Calculations with PBE in VASP give the product of resistivity and mean free path, lattice parameter a and density shown here. The set holds 12 crystals of space group P4/nmm. Unlike the other values, the mean atomic mass is not computed. It is read off the formula. With PBE, volumes tend to be slightly too large. The densities are then slightly too low.

| crystal | resistivity × mean free path (×10⁻¹⁶ Ω m²) | mean atomic mass (u) | a (Å) | density (g/cm³) |
|---|---|---|---|---|
| IrRu | 4.305 | 146.6 | 2.71 | 17.210 |
| NiRh | 4.891 | 80.8 | 2.66 | 10.674 |
| NiPd | 7.263 | 82.6 | 2.71 | 10.378 |
| CuPt | 7.753 | 129.3 | 2.77 | 15.524 |
| AlAg | 7.858 | 67.4 | 2.87 | 6.584 |
| InSn | 9.146 | 116.8 | 3.27 | 6.904 |
| AgMo | 9.403 | 101.9 | 3.27 | 9.882 |
| TaRe | 10.844 | 183.6 | 3.19 | 18.519 |
| TiCu | 11.001 | 55.7 | 3.12 | 6.402 |
| ZrCd | 12.834 | 101.8 | 3.12 | 7.610 |
| ZrAg | 13.211 | 99.5 | 3.49 | 8.144 |
| HfCd | 15.515 | 145.4 | 3.07 | 11.072 |

As a rule, a larger product of resistivity and mean free path goes with a larger lattice parameter a. Some crystals may not follow it. HfCd goes against this. Its product of resistivity and mean free path is larger than that of InSn, 15.515 ×10⁻¹⁶ Ω m² against 9.146 ×10⁻¹⁶ Ω m². Yet its lattice parameter a is smaller: 3.07 Å against 3.27 Å. The same happens with ZrCd and AgMo. Here ZrCd has a larger product of resistivity and mean free path (12.834 ×10⁻¹⁶ Ω m², compared with 9.403 ×10⁻¹⁶ Ω m² for AgMo). Its lattice parameter a, however, is smaller. The values are 3.12 Å for ZrCd and 3.27 Å for AgMo.